## Worked example with crystals that contain oxygen: minimum direct gap and density

In this example, CP2K and PBE were used to calculate the minimum direct gap and density for 9 crystals that contain oxygen, and the results are collected in the table below.

```
crystal    structure  minimum direct gap (eV)  density (g/cm³)
ZrO2          P3_121                     4.75             2.64
GaCuSi2O6       C2/c                     1.99             3.37
TiSiO4         F-43m                     4.13             1.85
LaV2BiO8       I-4m2                     3.12             5.22
Mg2SiH2O5       Imm2                     4.41             2.17
ZnCdSnO4        Imma                     0.26             6.30
Ce2ZrO6         Immm                     2.12             6.72
LaV2InO8       I-4m2                     2.08             4.70
GaInCu2O4      P-3m1                     0.85             5.99
```

A quick scan shows that the density ranges from 1.85 g/cm³ for TiSiO4 up to 6.72 g/cm³ for Ce2ZrO6. Next, compare minimum direct gap and density. In this table, a larger minimum direct gap usually goes along with a lower density. Exceptions do occur, such as ZrO2 compared with TiSiO4. With 4.75 eV against 4.13 eV, ZrO2 has the larger minimum direct gap, but its density (2.64 g/cm³) is higher than that of TiSiO4 (1.85 g/cm³).

Keep in mind that volumes from PBE usually come out slightly larger than measured, which makes the densities slightly too low. These results do not tell us which of the crystals can be made. Some of them have only ever existed on paper.